### Calculated lattice parameter a and transverse speed of sound of crystals of the CsCl type

We calculated the lattice parameter a and transverse speed of sound of 12 crystals of the CsCl type. The method was r2SCAN, and the program was VASP 6.6.1. The results are in the table.

| crystal | a (Å) | transverse speed of sound (km/s) |
|---|---|---|
| AlIr | 2.994 | 2.87 |
| AlNi | 2.863 | 3.72 |
| SrHg | 3.969 | 1.51 |
| FeCo | 2.838 | 3.74 |
| LuRu | 3.321 | 2.13 |
| TlI | 4.244 | 1.10 |
| BaHg | 4.156 | 1.38 |
| GaRu | 3.001 | 3.13 |
| LaIn | 3.958 | 1.81 |
| InPd | 3.273 | 1.79 |
| AlPd | 3.052 | 2.75 |
| CaHg | 3.762 | 1.78 |

We saw a tendency in the table. Where the lattice parameter a was larger, the transverse speed of sound was mostly lower. LuRu went against this. Its lattice parameter a was larger than that of InPd (3.321 Å against 3.273 Å). Yet its transverse speed of sound was higher: 2.13 km/s against 1.79 km/s. The transverse speed of sound was highest for FeCo (3.74 km/s) and lowest for TlI (1.10 km/s).